### Table of density of states near the Fermi level, degree of spin polarisation near the Fermi level and maximum atomic spin moment for crystals that contain iron

We calculate the density of states near the Fermi level, degree of spin polarisation near the Fermi level and maximum atomic spin moment of 12 crystals that contain iron. We use PBEsol and run the calculations in FLEUR. The table below shows the results. The geometries are those relaxed with PBE, not with the method used for the values. The column of mean atomic mass needs no calculation. The formula determines it.

\begin{tabular}{lrrrrr}
\hline
crystal & structure & DOS within 0.2 eV of the Fermi level (states/eV per atom) & mean atomic mass (u) & degree of spin polarisation (\%) & max. spin moment of an atom (μB) \\
\hline
Ba2TaFeO6 & P4/mmm & 0.24 & 60.74 & 55.94 & 3.490 \\
Fe5CuRh4 & P4/m & 0.98 & 75.44 & 76.32 & 3.184 \\
MnFeNi3Pt3 & P4mm & 0.74 & 109.01 & 32.99 & 3.460 \\
Fe2CoNi & P4mm & 1.05 & 57.33 & 56.93 & 2.515 \\
Fe2PdPt & P4/mmm & 0.66 & 103.30 & 50.93 & 2.964 \\
Fe6NiCu & P4/mmm & 0.95 & 57.16 & 45.78 & 2.628 \\
Cr3Fe3Ge2 & P-6m2 & 0.91 & 58.60 & 9.64 & 1.899 \\
MnFe2 & Fmmm & 1.17 & 55.54 & 48.09 & 2.172 \\
MnFeNi5Pt & Pmmm & 0.72 & 74.92 & 38.41 & 3.372 \\
FeCoPt2 & Pmmm & 1.03 & 126.23 & 59.88 & 2.934 \\
Fe3Pt & P2/m & 0.75 & 90.65 & 53.74 & 2.790 \\
MnFeCo2 & P4/mmm & 0.59 & 57.16 & 63.23 & 2.971 \\
\hline
\end{tabular}

Ba2TaFeO6 shows the lowest density of states near the Fermi level, 0.24 states/eV per atom. MnFe2 shows the highest, 1.17 states/eV per atom. The table shows a trend. The density of states near the Fermi level is usually lower in crystals whose maximum atomic spin moment is larger.

Fe3Pt has a maximum atomic spin moment of 2.790 μB and a density of states near the Fermi level of 0.75 states/eV per atom. Fe5CuRh4 has a larger maximum atomic spin moment, 3.184 μB. Its density of states near the Fermi level, 0.98 states/eV per atom, is nonetheless higher. This pair goes against the trend. Compare Ba2TaFeO6 with MnFeNi3Pt3. The maximum atomic spin moment is almost equal (3.490 μB and 3.460 μB). The density of states near the Fermi level is not (0.24 states/eV per atom and 0.74 states/eV per atom).